Calculated ionisation energy, band gap and electron affinity for sheets that contain tellurium

The table lists the ionisation energy, band gap and electron affinity of 9 sheets that contain tellurium, all calculated with r2SCAN+D4 in VASP. The calculations use crystal structures that had already been relaxed with another method, r2SCAN+D3(BJ).

```
crystal            form  ionisation energy (eV)  band gap (eV)  electron affinity (eV)
TeSeO6     single layer                     9.6           3.22                    6.38
InTeI      single layer                     6.4           2.36                    4.05
Bi2TeSe2   single layer                     6.2           1.48                    4.69
In2Te5         2 layers                     5.2           1.19                    3.98
BiSbTeSe2      2 layers                     5.6           0.92                    4.70
BiSbTe3        2 layers                     5.0           0.73                    4.32
BiSbTe2Se      2 layers                     5.1           0.72                    4.42
BiSb5Te9       2 layers                     4.9           0.66                    4.27
Sb4Te3Se3      2 layers                     5.1           0.54                    4.52
```

On the whole, the ionisation energy is higher where the band gap is larger, although the rule is not strict. Not every pair fits, however. Compared with Sb4Te3Se3, BiSbTe3 has the larger band gap, 0.73 eV against 0.54 eV, and still its ionisation energy of 5.0 eV is lower than the 5.1 eV of Sb4Te3Se3.

The 5 crystals that contain antimony have a mean band gap of 0.71 eV, against 2.06 eV for the others. The largest band gap belongs to TeSeO6 (3.22 eV) and the smallest to Sb4Te3Se3 (0.54 eV).